Using r2SCAN as implemented in GPAW, we computed the maximum zone-centre phonon frequency without LO shift and elastic constant C13 of 6 crystals of space group P4/mmm, and the table shows them side by side.

| crystal | max. phonon at Γ, no LO shift (cm⁻¹) | C13 (GPa) |
|---|---|---|
| Li2IBr | 257.0 | 14.73 |
| TiGa | 269.5 | 93.70 |
| K2IBr | 139.4 | 3.85 |
| TiAl | 318.0 | 90.11 |
| TiIn | 238.7 | 78.00 |
| NaPb | 158.5 | 16.10 |

In most rows, elastic constant C13 and maximum zone-centre phonon frequency without LO shift move together: a higher elastic constant C13 usually comes with a higher maximum zone-centre phonon frequency without LO shift. TiGa and TiAl do not fit the pattern. The elastic constant C13 of TiGa, 93.70 GPa, is higher than that of TiAl, 90.11 GPa, but its maximum zone-centre phonon frequency without LO shift is lower: 269.5 cm⁻¹ versus 318.0 cm⁻¹.